# Results for crystals of space group Amm2: maximum zone-centre phonon frequency without LO shift, mean nearest-neighbour distance, Debye temperature and shear modulus

Here are the maximum zone-centre phonon frequency without LO shift, mean nearest-neighbour distance, Debye temperature and shear modulus of 9 crystals of space group Amm2. None of these values is taken from experiment: each comes from my own SevenNet-l3i5+D3(BJ) calculation in SevenNet 0.13.0.

| crystal | max. phonon at Γ, no LO shift (cm⁻¹) | mean nearest-neighbour distance (Å) | elastic Debye temperature (K) | shear modulus (GPa) |
|---|---|---|---|---|
| AlGaB2N4 | 916.6 | 1.6955 | 983.06 | 159 |
| ScVPb2O6 | 777.9 | 1.9765 | 272.19 | 28 |
| SrTi2PbO6 | 771.8 | 2.0397 | 453.35 | 66 |
| ScTaPb2O6 | 727.8 | 2.0603 | 324.17 | 48 |
| Sr2ZrTiO6 | 758.9 | 2.0761 | 385.87 | 38 |
| Ba3HfTi2O9 | 693.6 | 2.1114 | 481.86 | 82 |
| Ga4SbAs2P | 328.9 | 2.4252 | 273.34 | 28 |
| Al4SbAs2P | 383.3 | 2.4410 | 322.11 | 28 |
| In4SbAs2P | 297.9 | 2.6240 | 204.59 | 19 |

Crystals with a higher shear modulus mostly have a higher Debye temperature as well. Not every pair follows this. For ScTaPb2O6 the shear modulus is 48 GPa and for Sr2ZrTiO6 it is 38 GPa, so ScTaPb2O6 has the higher shear modulus, yet the Debye temperature of ScTaPb2O6, 324.17 K, is lower than that of Sr2ZrTiO6, 385.87 K. Among these crystals, the Debye temperature of AlGaB2N4 is highest, at 983.06 K, while that of In4SbAs2P is lowest, at 204.59 K.